Point defects in crystals that contain indium: distance to the site's neighbours and change in volume per atom

Listed here are distance to the site's neighbours and change in volume per atom for 8 point defects in crystals that contain indium. They were obtained from calculations with SevenNet at the SevenNet-l3i5+D3(BJ) level.

```
crystal     crystal structure                      defect  mean distance to neighbours (Å)  change in volume (%)
In6SbAs5                   Pm                    16.7% Cd                            2.634                −0.984
GaInAs2                  P3m1  Ge-doped, cell of 36 atoms                            2.517                 0.163
InSb                 wurtzite                    12.5% Te                            2.937                 0.538
Al3InB2N6                  P1                     5.56% O                            1.629                 0.718
Ga3InAs2P2                R3m  Ge-doped, cell of 32 atoms                            2.486                 0.946
Sc2Ga2InN5                R3m  Cd-doped, cell of 40 atoms                            2.312                 1.397
In2AsP                    R3m  Pb-doped, cell of 28 atoms                            2.730                 1.432
YInN2                    R-3m   S-doped, cell of 28 atoms                            2.571                 3.613
```

S-doped YInN2 has the largest change in volume per atom in this set (3.613 %). The smallest value is that of In6SbAs5 with 16.7% Cd (−0.984 %). The change in volume per atom and the distance to the site's neighbours show no consistent trend with respect to each other here. Splitting the table by whether the crystals contain nitrogen gives mean changes in volume per atom of 1.909 % for those 3 crystals and 0.419 % for the others.